Crystals with the rock-salt structure compared by density and volume per atom

The table lists the density and volume per atom of 18 crystals with the rock-salt structure, calculated with MS2 in GPAW.

```
crystal  density (g/cm³)  volume per atom (Å³)
LiH                  0.8                   7.9
InN                  8.6                  12.5
NaH                  1.5                  13.5
CaO                  3.3                  13.9
CeO                  8.7                  15.0
ZnS                  5.0                  16.1
LiCl                 2.1                  16.4
SrO                  5.0                  17.2
LaN                  6.9                  18.4
GeS                  4.5                  19.5
KH                   1.5                  22.3
YP                   4.4                  22.8
GeTe                 6.6                  25.4
NaBr                 3.3                  26.2
SrS                  3.6                  27.4
SrSe                 4.5                  30.7
CaTe                 4.3                  32.4
KI                   3.1                  44.5
```

Compared crystal by crystal, volume per atom and density follow no recognizable pattern. To obtain density in g/cm³, divide the mean atomic mass (in u) by the volume per atom (in Å³) and multiply by 1.6605.